**Crystals of three elements: density of states near the Fermi level, volume per atom, net spin moment per atom and density**

For each of 10 crystals of three elements, the table gives density of states near the Fermi level, volume per atom, net spin moment per atom and density. These are PBEsol results obtained with VASP.

| crystal | structure | DOS within 0.2 eV of the Fermi level (states/eV per atom) | volume per atom (Å³) | net moment per atom (μB) | density (g/cm³) |
|---|---|---|---|---|---|
| NbCr2N3 | Immm | 0.342 | 9.2 | 0.734 | 7.18 |
| Co4Ni2Ru | Cm | 1.322 | 10.8 | 1.034 | 9.94 |
| Mg2Cu3O5 | I-4m2 | 0.751 | 11.4 | 0.106 | 4.65 |
| CoNi2Pd | P-6m2 | 1.252 | 11.6 | 0.837 | 10.08 |
| Fe4Co3Pt | Im-3m | 1.114 | 11.7 | 2.090 | 10.54 |
| MnNiGe | P6_3/mmc | 0.673 | 12.0 | 0.875 | 8.60 |
| Fe3PdPt | P4mm | 0.744 | 12.9 | 1.774 | 12.09 |
| VMo2S4 | C2/m | 0.560 | 15.3 | 0.230 | 5.74 |
| LaMnAu2 | P4/mmm | 0.654 | 20.0 | 1.028 | 12.19 |
| Cs2IrCl6 | Fm-3m | 0.744 | 28.9 | 0.111 | 4.29 |

The net spin moment per atom of Fe4Co3Pt, 2.090 μB, is the largest in the table. That of Mg2Cu3O5, 0.106 μB, is the smallest. As a tendency, net spin moment per atom is larger in crystals whose density is higher.

Against the tendency: density 12.19 g/cm³ for LaMnAu2 and 10.54 g/cm³ for Fe4Co3Pt, net spin moment per atom 1.028 μB and 2.090 μB. The net spin moment per atom of LaMnAu2 is thus smaller despite its higher density. Of the crystals listed, 3 contain cobalt. Their mean net spin moment per atom is 1.320 μB, against 0.694 μB for the others.